### Table: formation energies for crystals that contain tantalum

The table lists the formation energies of 13 crystals that contain tantalum, calculated with r2SCAN in VASP 6.6.1. A note on the mass column. No calculation is needed for it. It comes from the chemical formula alone.

```
crystal	formation energy (eV/atom)	mean atomic mass (u)
Ti2TaRuO8 (Pmmm)	-2.73	42
ScTaO4 (P-1)	-3.49	48
TaVC2 (P-6)	-0.09	64
Ta5V3N8 (Fmm2)	-1.32	73
Ta2CrC3 (P-3m1)	-0.47	75
ZrTiTa2Si4 (Pmm2)	-0.37	77
Ta3NbC4 (P-6m2)	-0.58	85
Ta2WMoC4 (Amm2)	-0.24	86
Ta3Nb3C4 (P3m1)	-0.47	87
Ta2Bi3N3O4 (I-4m2)	-1.02	91
Ta2CN (C2/m)	-0.90	97
TaN (I4_1md)	-1.31	97
Zr2Ta5NbSi4 (Cmm2)	-0.64	108
```

For TaVC2 the formation energy is -0.09 eV/atom. No crystal in the table goes above that. For ScTaO4 it is -3.49 eV/atom, and none goes below. Now compare mean atomic mass and formation energy. In this table there is no clear relation between them. Split the table in two. The 3 crystals that contain oxygen have a mean formation energy of -2.41 eV/atom. The others have a mean of -0.64 eV/atom.